**Crystals that contain selenium: volume per atom, net spin moment per atom and density from calculation**

This table reports the volume per atom, net spin moment per atom and density of 9 crystals that contain selenium, calculated with PBEsol using Quantum ESPRESSO.

```
crystal     structure  volume per atom (Å³)  net moment per atom (μB)  density (g/cm³)
Cu2SeSO8         Amm2                 11.47                     0.166             4.42
KTiSe2            R3m                 22.97                     0.209             4.43
MnAl4HgSe8      F-43m                 22.08                     0.357             5.35
MnCdTeSe          R3m                 29.01                     1.250             5.35
Mn2SeS          P-6m2                 16.03                     0.000             5.72
Mn2CrSe3         Immm                 18.06                     2.120             6.11
Sr2FeWSe6       Fm-3m                 23.89                     0.393             6.18
VSe              Cmcm                 16.65                     0.000             6.48
Mn5CdSe        P4/mmm                 14.23                     0.000             7.77
```

Moving to entries with a larger net spin moment per atom, one usually finds that the volume per atom is larger as well. One deviation concerns Cu2SeSO8 and Mn2SeS, where the net spin moment per atom is larger for Cu2SeSO8 (0.166 μB, compared with 0.000 μB for Mn2SeS) but the volume per atom of Cu2SeSO8 (11.47 Å³) is smaller than that of Mn2SeS (16.03 Å³). A further counterexample is given by Mn2CrSe3 relative to KTiSe2. Here the larger net spin moment per atom belongs to Mn2CrSe3 (2.120 μB vs. 0.209 μB), and yet Mn2CrSe3 has a smaller volume per atom, 18.06 Å³ as opposed to 22.97 Å³. At the upper end of the range of volume per atom lies MnCdTeSe with 29.01 Å³, and at the lower end Cu2SeSO8 with 11.47 Å³.